### Crystals of space group C222: effective hole mass, density and minimum direct gap

For 6 crystals of space group C222, this entry gives effective hole mass, density and minimum direct gap as obtained from PBEsol calculations in the unnamed plane-wave code.

| crystal | hole mass (mₑ) | density (g/cm³) | minimum direct gap (eV) |
|---|---|---|---|
| Si3Sn9O16 | 1.5 | 5.85 | 1.1 |
| AlGa2In3P6 | 0.2 | 4.25 | 1.2 |
| Ge3Sn9O16 | 1.2 | 6.05 | 1.4 |
| AlGa5P6 | 0.2 | 3.85 | 1.5 |
| TiC2O6 | 2.0 | 2.74 | 2.9 |
| TiSi2O6 | 2.1 | 2.35 | 4.3 |

Of the crystals listed, Ge3Sn9O16 has the highest density, 6.05 g/cm³, and TiSi2O6 the lowest, 2.35 g/cm³. A higher density goes, on the whole, with a smaller minimum direct gap. Compared with Si3Sn9O16, Ge3Sn9O16 has a higher density, 6.05 g/cm³ against 5.85 g/cm³. Even so, its minimum direct gap of 1.4 eV is larger than that of Si3Sn9O16, 1.1 eV.